## Table of minimum direct gap and surface energy: films that contain indium

For 8 films that contain indium, VASP 6.6.1 calculations at the r2SCAN level give the minimum direct gap and surface energy shown below.

```
crystal            crystal structure    film  minimum direct gap (eV)  surface energy (J/m²)
GaIn2Sb2As(010)                 Imm2   6.6 Å                     0.46                   0.54
Ga2In2AsN3(11-20)                R3m   7.1 Å                     0.62                   0.83
In3SbAsP(100)                   Imm2  10.9 Å                     0.78                   0.54
AlIn2Sb3(010)                   Imm2  20.3 Å                     0.98                   0.46
GaIn4As5(11-20)                  R3m   8.5 Å                     1.22                   0.55
AlInP2(100)                   Pmn2_1   6.0 Å                     1.71                   0.82
In2SbAs(11-20)                   R3m   4.5 Å                     1.80                   0.39
ScInO3(11-20)                    R3c   5.4 Å                     2.44                   1.52
```

The minimum direct gap is largest for ScInO3(11-20), at 2.44 eV, and smallest for GaIn2Sb2As(010), at 0.46 eV. Minimum direct gap and surface energy are not clearly related in these data. The 3 entries that contain gallium average 0.77 eV in minimum direct gap, against 1.54 eV for all other entries.